For 8 films that contain tin I calculated the minimum direct gap, ionisation energy and electron affinity with PBEsol, using PySCF 2.15.1. The results are in the table. Structure relaxation was done earlier, with PBE.

```json
[
  {"crystal": "TiSnS4(110)", "crystal structure": "Imma", "film": "10.2 Å", "minimum direct gap (eV)": 0.788, "ionisation energy (eV)": 6.20, "electron affinity (eV)": 5.410},
  {"crystal": "SnS(010)", "crystal structure": "Pnma", "film": "6.0 Å", "minimum direct gap (eV)": 1.029, "ionisation energy (eV)": 5.25, "electron affinity (eV)": 4.354},
  {"crystal": "BaAg2SnSe4(001)", "crystal structure": "I222", "film": "4.3 Å", "minimum direct gap (eV)": 1.497, "ionisation energy (eV)": 5.62, "electron affinity (eV)": 4.151},
  {"crystal": "GeSn2Te2Se(11-20)", "crystal structure": "P3m1", "film": "8.7 Å", "minimum direct gap (eV)": 0.781, "ionisation energy (eV)": 4.75, "electron affinity (eV)": 4.052},
  {"crystal": "Sn2Pb3Se3S2(11-20)", "crystal structure": "R-3m", "film": "8.6 Å", "minimum direct gap (eV)": 1.033, "ionisation energy (eV)": 4.65, "electron affinity (eV)": 3.675},
  {"crystal": "SiSn(10-10)", "crystal structure": "wurtzite", "film": "11.1 Å, H-capped", "minimum direct gap (eV)": 0.753, "ionisation energy (eV)": 4.31, "electron affinity (eV)": 3.552},
  {"crystal": "SnPb2TeS2(11-20)", "crystal structure": "P3m1", "film": "8.7 Å", "minimum direct gap (eV)": 1.043, "ionisation energy (eV)": 4.32, "electron affinity (eV)": 3.434},
  {"crystal": "Si3Sn(11-20)", "crystal structure": "R3m", "film": "6.1 Å, H-capped", "minimum direct gap (eV)": 1.413, "ionisation energy (eV)": 4.70, "electron affinity (eV)": 3.289}
]
```

I get the largest minimum direct gap for BaAg2SnSe4(001), at 1.497 eV, and the smallest minimum direct gap for SiSn(10-10), at 0.753 eV. The electron affinity and the minimum direct gap do not appear to be related in any clear way here.